**Computed maximum gap near the Fermi level and change in volume per atom for a set of point defects in crystals that contain carbon**

The following table holds results for 10 point defects in crystals that contain carbon, namely their maximum gap near the Fermi level and change in volume per atom. These were computed with PBEsol in GPAW 26.7.0.

```
crystal,crystal structure,defect,max. gap near the Fermi level (eV),change in volume (%)
K2PtC2,P-3m1,25% B,0.6,4.816
C,R-3m,"6.25% P, +0.5% biaxial strain in the (111) plane",3.1,4.469
SiC,wurtzite,"12.5% Sb, −0.75% biaxial strain in the (0001) plane",1.5,3.198
Si3SnC4,P3m1,"Sb-doped, cell of 32 atoms",0.9,2.720
TiSiC2,P3m1,"Nb-doped, cell of 36 atoms",0.6,0.576
SnC,P3m1,"Sb-doped, cell of 30 atoms",0.7,0.518
Si3GeC2,C2,16.7% As,0.4,-0.321
ZrSiC2,P6_3mc,"Nb-doped, +1% biaxial strain in the (0001) plane, cell of 32 atoms",0.8,-0.489
Al4C3,R-3m,"Si-doped, cell of 28 atoms",1.4,-1.234
CaCO3,R-3c,25% Cu,3.5,-5.983
```

For these crystals, the maximum gap near the Fermi level does not follow the change in volume per atom in any clear way.